Listed here are 7 point defects in crystals that contain selenium together with their defect formation energy and density of states near the Fermi level, which were obtained from PBE+D3(BJ) calculations in GPAW.

```
crystal	crystal structure	defect	defect formation energy (eV)	DOS within 0.4 eV of the Fermi level (states/eV per atom)
ZrSeS	P6_3mc	Se-on-Zr antisite, cell of 24 atoms	4.7	0.228
TaMoSe2S2	P-6m2	Ta vacancy, −3% biaxial strain in the (0001) plane, cell of 23 atoms	3.0	0.228
TaSnSe4	P-3m1	Se vacancy (next to 3 Ta), cell of 23 atoms	2.6	0.279
GeSnSe4	P2/m	Ge-on-Sn antisite, +1.5% biaxial strain in the (100) plane, cell of 24 atoms	0.7	0.289
ScSbTeSe2	R3m	Se-on-Te antisite (next to 3 Sb), cell of 30 atoms	-0.3	0.179
NbTeSe	Cm	Se-on-Te antisite (site 1 of 3), cell of 27 atoms	-0.6	0.430
Hf2TeSe3	P3m1	Se-on-Te antisite, cell of 24 atoms	-0.8	0.152
```

With 0.430 states/eV per atom, the Se-on-Te antisite in NbTeSe shows the highest density of states near the Fermi level in the table, while the lowest density of states near the Fermi level, 0.152 states/eV per atom, belongs to the Se-on-Te antisite in Hf2TeSe3. For these entries, knowing the defect formation energy does not allow the density of states near the Fermi level to be judged in any clear way.

In these calculations the defects carry no charge, and the energies are referenced to the pure elements, with which atoms are exchanged.